A table of lattice parameter a and estimated Vickers hardness for crystals of space group P3m1 that contain nitrogen

Here are 6 crystals of space group P3m1 that contain nitrogen, each with its lattice parameter a and estimated Vickers hardness as calculated with PET-MAD-S 1.6 in UPET.

```
crystal     a (Å)  estimated Vickers hardness (GPa)
GaIn2N3      3.41                                10
Al3GaIn2N6   3.26                                14
Al3In3PN5    3.43                                 9
GaAlN2       3.14                                18
InAlN2       3.30                                13
Al2GaN3      3.13                                18
```

Ordering the crystals by rising lattice parameter a puts them roughly in order of falling estimated Vickers hardness. Al3In3PN5 has the largest lattice parameter a in the table, at 3.43 Å. Al2GaN3 has the smallest lattice parameter a, at 3.13 Å.